**Data brief: Young's modulus, longitudinal speed of sound, formation energy and maximum zone-centre phonon frequency without LO shift of crystals that contain vanadium**

Below are Young's modulus, longitudinal speed of sound, formation energy and maximum zone-centre phonon frequency without LO shift of 16 crystals that contain vanadium. None of the values is measured. They were computed in SevenNet with SevenNet-0.

```
crystal     structure  Young's modulus (GPa)  longitudinal speed of sound (km/s)  formation energy (eV/atom)  max. phonon at Γ, no LO shift (cm⁻¹)
HfVN2           P-6m2                 228.59                               5.934                       -1.30                                   581
Zr7VN8          P-3m1                 240.41                               7.225                       -1.28                                   485
HfV3CN3          P4mm                 100.09                               6.000                       -1.04                                   557
TaVN2            Imm2                 289.02                               6.661                       -0.98                                   471
Ta2VN3          P-6m2                 322.86                               6.370                       -0.94                                   561
NbVN2            Pmm2                 285.86                               7.974                       -0.89                                   530
V4FeS8          F-43m                  87.68                               5.528                       -0.85                                   365
HfVW2N2          P4mm                 251.42                               5.451                       -0.70                                   738
Zr3VC4          Pm-3m                 360.86                               8.359                       -0.56                                   619
TaVSi4           C2/m                 171.94                               6.253                       -0.39                                   333
VNiSi    half-Heusler                 109.86                               6.313                       -0.34                                   325
TiVCo2           Pmm2                  91.20                               5.254                       -0.29                                   222
V5Ir             Cmmm                 132.89                               5.810                       -0.28                                   232
VWC2            P-6m2                 312.33                               6.554                       -0.27                                   713
VAl2Mo5         P-4m2                 211.59                               6.362                       -0.25                                   311
VFeCoNi          Pmmm                 119.81                               5.084                       -0.15                                   232
```

- No crystal here exceeds Zr3VC4 in longitudinal speed of sound, at 8.359 km/s. None falls below VFeCoNi, at 5.084 km/s.
- The Young's modulus and the longitudinal speed of sound tend to rise together. Crystals with a higher Young's modulus mostly have a higher longitudinal speed of sound.
- HfVW2N2 and VNiSi form an exception. HfVW2N2 has a higher Young's modulus (251.42 GPa against 109.86 GPa). Its longitudinal speed of sound is lower all the same (5.451 km/s against 6.313 km/s).
- Mean longitudinal speed of sound: 6.971 km/s for the 3 crystals that contain carbon, 6.171 km/s for all others.